# Table of degree of spin polarisation near the Fermi level and maximum atomic spin moment for crystals of two elements

The degree of spin polarisation near the Fermi level and maximum atomic spin moment shown here for 10 crystals of two elements are calculated values. The unnamed code was used, with HSEsol as the method.

| crystal | degree of spin polarisation (%) | max. spin moment of an atom (μB) |
|---|---|---|
| CrS (NiAs type) | 98.62 | 3.77 |
| MnCo (CsCl type) | 77.27 | 3.73 |
| Fe3Pt (Cu3Au type) | 77.58 | 3.29 |
| Co3Pt (Cu3Au type) | 60.51 | 2.16 |
| CoW (CsCl type) | 3.70 | 2.01 |
| CoW (R-3m) | 8.98 | 1.97 |
| VCo (CsCl type) | 58.19 | 1.81 |
| ZrCo (CsCl type) | 44.59 | 1.71 |
| CoSi (CsCl type) | 49.38 | 1.06 |
| VO2 (rutile) | 100.00 | 0.88 |

For CrS, a maximum atomic spin moment of 3.77 μB is calculated, which is the largest in the table. The smallest maximum atomic spin moment is that of VO2, 0.88 μB. No clear relation between maximum atomic spin moment and degree of spin polarisation near the Fermi level is seen in this table.